### Change in volume per atom, gap between filled and empty levels, substitution energy and distance to the site's neighbours in magnesium-doped crystals that contain sulfur

The change in volume per atom, gap between filled and empty levels, substitution energy and distance to the site's neighbours shown here were calculated for 11 magnesium-doped crystals that contain sulfur with VASP 6.6.1 at the PBEsol level.

| crystal | crystal structure | defect | change in volume (%) | gap between filled and empty levels (eV) | substitution energy (eV) | mean distance to neighbours (Å) |
|---|---|---|---|---|---|---|
| Zn5HgSe3S3 | P3m1 | Mg-doped, cell of 36 atoms | 0.909 | 0.812 | -0.957 | 2.528 |
| Zn3Cd2S5 | R3m | Mg-doped, cell of 30 atoms | 1.082 | 1.417 | -1.262 | 2.452 |
| Cu2ZnSnS4 | I-4 | Mg-doped, cell of 32 atoms | 1.033 | 0.185 | -1.101 | 2.427 |
| Al2Hg3S6 | R3 | Mg-doped, cell of 33 atoms | -0.149 | 0.000 | 0.622 | 2.474 |
| Na2Cd3S4 | P-43m | Mg-doped, cell of 36 atoms | -0.272 | 0.000 | 0.028 | 2.488 |
| ZnCd3Se2S2 | P3m1 | Mg-doped, cell of 32 atoms | 0.900 | 0.719 | -1.478 | 2.543 |
| K2SnAs2S6 | P-3 | Mg-doped, cell of 33 atoms | -2.334 | 0.000 | -0.822 | 2.517 |
| Cd2SeS | P3m1 | Mg-doped, cell of 36 atoms | -0.476 | 0.587 | -1.481 | 2.507 |
| Zn2Cd4Se5S | P3m1 | Mg-doped, cell of 36 atoms | 0.846 | 0.676 | -1.223 | 2.597 |
| Zn4SeS3 | P-43m | Mg-doped, cell of 32 atoms | 0.975 | 1.841 | -1.086 | 2.448 |
| Zn3CdSeS3 | P3m1 | Mg-doped, +3% biaxial strain in the (0001) plane, cell of 32 atoms | 0.421 | 1.353 | -1.367 | 2.474 |

Splitting the table by whether the crystals contain zinc gives a mean gap between filled and empty levels of 1.000 eV for those 7 and 0.147 eV for the others. Most crystals with a larger change in volume per atom also have a larger gap between filled and empty levels, with some exceptions. The trend does not always hold. Mg-doped Cu2ZnSnS4 has a larger change in volume per atom than Mg-doped Zn3CdSeS3 (1.033 % against 0.421 %), yet its gap between filled and empty levels is smaller: 0.185 eV compared with 1.353 eV. The defects are neutral, and their energies are for atoms exchanged with the pure elements.